# Data set: formation energy, volume per atom and density of crystals of space group Fm-3m

For 8 crystals of space group Fm-3m, we report the formation energy, volume per atom and density as obtained from calculations with PBEsol, run in the unnamed plane-wave code. The mean atomic mass is included for reference and comes from the formula, not from the calculations.

```
crystal     mean atomic mass (u)  formation energy (eV/atom)  volume per atom (Å³)  density (g/cm³)
Cs2InCuCl6                  65.7                     -1.4253                25.766              4.2
Ca2MgTeO6                   32.8                     -2.2965                11.816              4.6
Sc2AlFeO6                   26.9                     -2.4408                 9.418              4.7
Sr2MgTeO6                   42.3                     -2.3846                12.388              5.7
Ba2MgTeO6                   52.3                     -2.3782                13.313              6.5
MgCd2TeO6                   47.3                     -1.2611                11.718              6.7
ScNbPb2O6                   64.8                     -2.3370                13.266              8.1
ScHg2SbO6                   66.4                     -1.3219                12.735              8.7
```

Looking at the mean atomic mass and the volume per atom side by side, the two tend to increase together: a higher mean atomic mass mostly comes with a larger volume per atom. An example that runs the other way is ScHg2SbO6, whose mean atomic mass of 66.4 u is higher than the 52.3 u of Ba2MgTeO6, while its volume per atom, 12.735 Å³, is smaller than the 13.313 Å³ found for Ba2MgTeO6. The volume per atom increases throughout the series Ca2MgTeO6 11.816 Å³, Sr2MgTeO6 12.388 Å³, Ba2MgTeO6 13.313 Å³, in which only one element changes, going down its group.